Band gap and minimum optical phonon frequency across crystals of three elements

The table collects rev-vdW-DF2 results from VASP for the band gap and minimum optical phonon frequency of 11 crystals of three elements.

| crystal | band gap (eV) | min. optical phonon at Γ (cm⁻¹) |
|---|---|---|
| Al2PN (P3m1) | 0.000 | 147.04 |
| B2PN (Amm2) | 0.272 | 121.90 |
| Ga2TeS (R3m) | 0.498 | 57.33 |
| WMoTe4 (P-6m2) | 0.744 | 23.69 |
| SiPbSe3 (R3m) | 0.000 | 22.89 |
| BiSeCl (P6_3mc) | 1.222 | 20.19 |
| Al2TeSe (P6_3mc) | 0.907 | 19.00 |
| Bi2SeO2 (R3m) | 1.206 | −29.90 |
| GaSBr (Pmmn) | 1.357 | −51.64 |
| Ge4TeSe3 (P4mm) | 0.360 | −62.50 |
| SrMgI4 (R-3m) | 1.698 | −133.55 |

With 147.04 cm⁻¹, Al2PN tops the table in minimum optical phonon frequency, and SrMgI4 comes last with −133.55 cm⁻¹. A higher minimum optical phonon frequency largely goes together with a smaller band gap, though not for every pair of crystals. The tendency does not hold for BiSeCl and Ge4TeSe3. With a minimum optical phonon frequency of 20.19 cm⁻¹, BiSeCl exceeds Ge4TeSe3 (−62.50 cm⁻¹) in this respect, but its band gap of 1.222 eV is larger than that of Ge4TeSe3, which is 0.360 eV. Ga2TeS also departs from the trend. It has the higher minimum optical phonon frequency (57.33 cm⁻¹ against 22.89 cm⁻¹ for SiPbSe3), yet its band gap is larger (0.498 eV against 0.000 eV). A negative frequency in this table stands for an imaginary mode and indicates that the crystal is not stable in the structure considered.